This table gives the mean nearest-neighbour distance and density of 18 crystals that contain chlorine. The values are results of calculations with PBE+D3 in SIESTA 5.4.2. The mean atomic mass in the table was not computed. It is fixed by the chemical formula.

| crystal | mean nearest-neighbour distance (Å) | mean atomic mass (u) | density (g/cm³) |
|---|---|---|---|
| KClO3 (R3m) | 1.807 | 24.5 | 2.6 |
| RbClO3 (R3m) | 1.838 | 33.8 | 3.3 |
| CsClO3 (R3m) | 1.866 | 43.3 | 3.7 |
| CdBiClO2 (P2_1/m) | 2.292 | 77.8 | 6.6 |
| AlCl3 (C2/m) | 2.353 | 33.3 | 2.4 |
| MgHgCl4 (P-4m2) | 2.479 | 61.1 | 3.7 |
| Mg2PCl (R3m) | 2.482 | 28.8 | 1.9 |
| Mg2AsCl (R3m) | 2.554 | 39.7 | 2.5 |
| CdCl2 (R-3m) | 2.668 | 61.1 | 4.0 |
| Mg2AsCl (R-3m) | 2.718 | 39.7 | 3.0 |
| Mg8As4BrCl3 (R-3m) | 2.722 | 42.5 | 3.2 |
| NaLiICl (R3m) | 2.835 | 48.1 | 3.2 |
| NaAgBrCl (R3m) | 2.835 | 61.6 | 4.3 |
| CsCdCl3 (cubic perovskite) | 2.871 | 70.3 | 3.9 |
| KNaLi2I2Cl2 (R3m) | 2.896 | 50.1 | 3.1 |
| KLiICl (R3m) | 2.963 | 52.1 | 2.9 |
| Cs2BaSnBr5Cl (Amm2) | 3.084 | 95.7 | 3.8 |
| Rb2ClF (P4/mmm) | 3.146 | 56.3 | 3.0 |

Crystals with a higher density tend to have a higher mean atomic mass as well. The rule is not strict. Not every pair follows this. RbClO3 has a density of 3.3 g/cm³, and KLiICl one of 2.9 g/cm³. The mean atomic mass of RbClO3 is lower, however, at 33.8 u compared with 52.1 u. For KLiICl, the volume per atom is 29.60 Å³. For RbClO3, it is 17.16 Å³. This difference outweighs the heavier atoms of KLiICl. As a result, KLiICl is the less dense crystal. The mean density is 4.8 g/cm³ among the 3 crystals that contain cadmium. It is 3.1 g/cm³ among all other entries. Among these crystals, the density of CdBiClO2 is highest, namely 6.6 g/cm³. That of Mg2PCl is lowest, namely 1.9 g/cm³.